Calculated ionisation energy and minimum direct gap for films with (010) faces

I ran HSE06@PBE calculations in GPAW for 11 films with (010) faces, and the table gives their ionisation energy and minimum direct gap. Before these calculations, I relaxed the crystal structures with PBEsol.

```
crystal         crystal structure             film  ionisation energy (eV)  minimum direct gap (eV)
PbF2(010)                    Pnma            5.8 Å                     7.2                      5.7
BaSeS(010)                     Cc            4.8 Å                     5.9                      2.8
SrCaSn(010)                  Pnma           10.3 Å                     3.1                      0.6
Mg3ZnO4(010)                 C2/m            7.5 Å                     6.0                      3.0
PbSO3(010)                 P2_1/m            8.0 Å                     6.8                      3.8
Ge3Te2S(010)                   Cm            8.1 Å                     5.0                      1.2
ZnCd2Te3(010)                Imm2            6.7 Å                     5.5                      2.3
SiGe(010)                    Imm2  3.9 Å, H-capped                     5.3                      2.8
AlGa2As3(010)                  Cm            6.0 Å                     5.4                      1.1
HfO2(010)                  P2_1/c            5.2 Å                     5.1                      3.4
Li2TaNbO6(010)               Amm2            6.6 Å                     9.0                      6.0
```

Crystals with a larger minimum direct gap mostly have a higher ionisation energy as well. HfO2(010) does not follow this: its minimum direct gap is larger than that of ZnCd2Te3(010) (3.4 eV against 2.3 eV), yet its ionisation energy is lower (5.1 eV against 5.5 eV). I split the table into the 4 crystals that contain oxygen and the others. The mean minimum direct gap is 4.0 eV in the first group and 2.4 eV in the second.